Calculated mean nearest-neighbour distance, bulk modulus, transverse speed of sound and density of crystals of space group C2 that contain sulfur

For 12 crystals of space group C2 that contain sulfur, the table gives the mean nearest-neighbour distance, bulk modulus, transverse speed of sound and density as obtained from PET-OMAD-S calculations carried out with UPET.

| crystal | mean nearest-neighbour distance (Å) | bulk modulus (GPa) | transverse speed of sound (km/s) | density (g/cm³) |
|---|---|---|---|---|
| Al3GaAg4S8 | 2.3255 | 70.6 | 2.1 | 4.19 |
| Li2In4Bi2SeS3 | 2.5409 | 34.6 | 1.5 | 5.38 |
| Ga4Cu2P2Se3S | 2.3258 | 73.9 | 2.6 | 4.99 |
| Mg6TeSe3S2 | 2.5097 | 46.1 | 2.2 | 3.07 |
| Sc2BiSbS4 | 2.5693 | 62.9 | 1.9 | 4.88 |
| Li2In4Bi2Se3S | 2.5789 | 33.2 | 1.4 | 5.58 |
| Ga4Cu2P2SeS3 | 2.3052 | 78.9 | 2.8 | 4.59 |
| In2Ag2Te3S | 2.5972 | 43.8 | 1.5 | 5.85 |
| Al2Ag2Se3S | 2.3741 | 40.1 | 1.8 | 4.84 |
| ZnHgSiSe2S2 | 2.2843 | 40.0 | 2.0 | 5.41 |
| Cd6TeSe3S2 | 2.5770 | 51.9 | 1.7 | 5.48 |
| Zn2Cd4Te4SeS | 2.6036 | 47.0 | 1.7 | 5.67 |

There is a general tendency in the table for the density to be lower when the transverse speed of sound is higher. Ga4Cu2P2Se3S and Al3GaAg4S8 go against this trend. Ga4Cu2P2Se3S has the higher transverse speed of sound of the two (2.6 km/s against 2.1 km/s), yet its density, 4.99 g/cm³, is higher than that of Al3GaAg4S8, 4.19 g/cm³. A further exception is found for Ga4Cu2P2SeS3 and Mg6TeSe3S2. The transverse speed of sound of Ga4Cu2P2SeS3 is higher (2.8 km/s against 2.2 km/s), yet its density is higher (4.59 g/cm³ against 3.07 g/cm³).